Computed elastic constant C12, elastic constant C33 and longitudinal speed of sound of selected crystals of space group R-3m

The following entries cover 13 crystals of space group R-3m. Their elastic constant C12, elastic constant C33 and longitudinal speed of sound are calculated values, obtained with PET-OMat-S in UPET 0.3.1.

```
crystal    C12 (GPa)  C33 (GPa)  longitudinal speed of sound (km/s)
FeW3             191      476.6                                 5.1
Ti4TaC5          141      465.4                                 8.5
Ti4VC5           137      460.9                                 9.8
Sc4GaN5          121      400.6                                 8.5
ZrVN2            141      393.7                                 7.6
Co2NiCu          140      337.6                                 5.7
Co2Ni4Pd         125      333.3                                 5.6
MnCo2Ni2          75      307.9                                 5.4
TiAl2Co           74      238.7                                 6.0
Ta2Nb3           155      200.8                                 4.2
SrCoF6            44      127.3                                 4.1
In2Co3Te2         52      105.7                                 3.9
Na4PdPt           16       28.6                                 2.8
```

No crystal in the table exceeds the longitudinal speed of sound of Ti4VC5, which is 9.8 km/s, and none falls below that of Na4PdPt, which is 2.8 km/s. On the whole, the elastic constant C33 is higher where the longitudinal speed of sound is higher. One exception is ZrVN2: its longitudinal speed of sound of 7.6 km/s is higher than the 5.1 km/s of FeW3, but its elastic constant C33, 393.7 GPa, is lower than that of FeW3, 476.6 GPa. Splitting the table gives a mean longitudinal speed of sound of 8.1 km/s for the 3 crystals that contain titanium and of 5.3 km/s for all others.